# Table of estimated Vickers hardness, lattice parameter a and elastic constant C33 for crystals of space group P-4m2 that contain antimony

This table contains 11 crystals of space group P-4m2 that contain antimony. Their estimated Vickers hardness, lattice parameter a and elastic constant C33 were not taken from experiment but calculated with LDA in CP2K 2026.2.

```
crystal     estimated Vickers hardness (GPa)   a (Å)  C33 (GPa)
InBSb2                                  4.83  4.0306      117.4
Ga2SbP                                  6.35  4.0465      111.4
Ga2SbAs                                 5.75  4.1353       99.2
Al2SbAs                                 5.56  4.1497       97.8
In2SbP                                  4.01  4.3469       81.1
Al2GaInSb4                              4.50  4.3718       81.0
GaInSb2                                 4.04  4.4233       76.4
In2SbAs                                 3.71  4.4265       74.4
AlGaIn2Sb4                              4.08  4.4336       75.9
InAlSb2                                 4.07  4.4387       75.0
In4Sb3P                                 3.66  4.4608       72.5
```

A tendency is seen for the elastic constant C33 to be lower where the lattice parameter a is larger. Against this tendency, the elastic constant C33 of AlGaIn2Sb4 (75.9 GPa) is higher than that of In2SbAs (74.4 GPa), even though the lattice parameter a of AlGaIn2Sb4 (4.4336 Å) is larger than that of In2SbAs (4.4265 Å). When one element is exchanged for the next heavier member of its group, as in Al2SbAs 4.1497 Å, Ga2SbAs 4.1353 Å, In2SbAs 4.4265 Å, the lattice parameter a increases at some steps and decreases at others. The lattice parameter a ranges from 4.0306 Å for InBSb2 to 4.4608 Å for In4Sb3P. The average lattice parameter a differs between the 8 crystals that contain indium (4.3665 Å) and the rest of the table (4.1105 Å).